## Table of maximum shift of a host atom and outward shift of the neighbours: point defects in crystals that contain silicon

Each of the 18 point defects in crystals that contain silicon below was calculated with PBEsol in the unnamed plane-wave code, and the table gives the resulting maximum shift of a host atom and outward shift of the neighbours.

```
crystal     crystal structure                                                                   defect  max. shift of a host atom (Å)  mean outward shift of neighbours (Å)
CeCo2Si2               I4/mmm                                             Ce vacancy, cell of 24 atoms                          0.047                                -0.006
NiRuSiGe                 P2_1                                      Si-on-Ge antisite, cell of 32 atoms                          0.073                                -0.030
ThTc2Si2               I4/mmm    Tc vacancy, +1.6% biaxial strain in the (001) plane, cell of 24 atoms                          0.076                                -0.072
Ti3SiC2              P6_3/mmc                               Ti vacancy (6-fold site), cell of 47 atoms                          0.078                                 0.076
Zr2HfTiSi8                 Cm                               Si vacancy (site 7 of 8), cell of 35 atoms                          0.081                                 0.001
Sc2AlSi2               P4/mbm                                      Si-on-Sc antisite, cell of 30 atoms                          0.087                                -0.010
LaSi                     Pnma                                             Si vacancy, cell of 31 atoms                          0.097                                 0.081
Ti8Si7Ge                 C2/m                               Ti vacancy (site 3 of 3), cell of 31 atoms                          0.156                                -0.054
Ca6SiBiN2               Fm-3m                                             Ca vacancy, cell of 39 atoms                          0.160                                 0.146
Si3Ge3N8                   Cc                                N vacancy (site 1 of 8), cell of 27 atoms                          0.181                                -0.079
CoNi3SiGe3                 Pm  Si-on-Ni antisite (next to 2 Co, 4 Ge, 2 Ni and 2 Si), cell of 32 atoms                          0.183                                 0.048
Si2GeN4                    P1                               N vacancy (site 9 of 16), cell of 27 atoms                          0.190                                -0.095
SiSn                     Imm2                        Si-on-Sn antisite (site 2 of 3), cell of 30 atoms                          0.202                                -0.187
NiPt3Si4                   Pm                               Pt vacancy (site 3 of 3), cell of 31 atoms                          0.245                                -0.096
SiC4                     R-3m                                             Si vacancy, cell of 69 atoms                          0.259                                -0.131
Si5C3                    P3m1                         C-on-Si antisite (site 5 of 5), cell of 32 atoms                          0.311                                -0.228
Si3Ge5Sn2                  C2                                             Sn vacancy, cell of 29 atoms                          0.566                                -0.465
SiGeSn2                  P3m1                              Ge vacancy (next to 4 Si), cell of 31 atoms                          2.273                                -0.631
```

- Crystals with a larger maximum shift of a host atom mostly have a smaller outward shift of the neighbours, though not in every case.
- This does not hold for the Ca vacancy in Ca6SiBiN2 against the Si-on-Ge antisite in NiRuSiGe. With 0.160 Å its maximum shift of a host atom is larger than the 0.073 Å of the Si-on-Ge antisite in NiRuSiGe, but its outward shift of the neighbours is larger: 0.146 Å compared with -0.030 Å.
- The Si-on-Ni antisite in CoNi3SiGe3 and the Tc vacancy in ThTc2Si2 also go against the trend. The Si-on-Ni antisite in CoNi3SiGe3 has the larger maximum shift of a host atom (0.183 Å against 0.076 Å), yet its outward shift of the neighbours is larger (0.048 Å against -0.072 Å).
- Taking only the 3 crystals that contain tin, the mean maximum shift of a host atom comes to 1.014 Å, against 0.148 Å for the remaining ones.